Table of crystals that contain selenium: maximum atomic spin moments

Below, the maximum atomic spin moments of 6 crystals that contain selenium are shown. These values were obtained from HSE06 calculations in VASP 6.6.1. Relaxation of the structures was done beforehand, with rVV10. The column of mean atomic mass comes from the formula, not from the calculations.

| crystal | structure | mean atomic mass (u) | max. spin moment of an atom (μB) |
|---|---|---|---|
| VCrP2Se8 | C2 | 66.39 | 3.23 |
| MoSe2 | Pa-3 | 84.63 | 2.34 |
| Cr2SiGeSe6 | R3 | 67.85 | 3.30 |
| ZnCoSe2 | P-4m2 | 70.56 | 2.56 |
| CdCoSe2 | P-4m2 | 82.32 | 2.62 |
| FeSe | Cmme | 67.41 | 3.17 |

A tendency is seen between mean atomic mass and maximum atomic spin moment. Where the mean atomic mass is higher, the maximum atomic spin moment is mostly smaller. Cr2SiGeSe6 is an exception. Its mean atomic mass is higher than that of VCrP2Se8 (67.85 u against 66.39 u). Yet its maximum atomic spin moment, 3.30 μB, is larger than that of VCrP2Se8, 3.23 μB.